**Table of bulk modulus and density for crystals that contain nickel**

The table lists the bulk modulus and density of 6 crystals that contain nickel, calculated with MACE-MPA-0 in MACE 0.3.16.

```
crystal	bulk modulus (GPa)	density (g/cm³)
MnNi2Pd (I-4m2)	158	9.1
Co6NiRu (Pmm2)	211	9.4
NiCu5Sn2 (Pmm2)	117	9.0
CaZn5CdNi5 (P3m1)	88	7.1
Ni6PdPtSi8 (Pm)	161	7.1
ZnCd2NiSe4 (Pm)	47	5.4
```

When the crystals were compared pairwise, the one with the higher bulk modulus usually also had the higher density. Compared with NiCu5Sn2, Ni6PdPtSi8 had a higher bulk modulus (161 GPa against 117 GPa) but a lower density (7.1 g/cm³ against 9.0 g/cm³), contrary to the trend. The crystals MnNi2Pd and Ni6PdPtSi8 had nearly the same bulk modulus (158 GPa and 161 GPa) but clearly different values of density (9.1 g/cm³ and 7.1 g/cm³). Among these crystals, the bulk modulus reached its maximum of 211 GPa for Co6NiRu and its minimum of 47 GPa for ZnCd2NiSe4.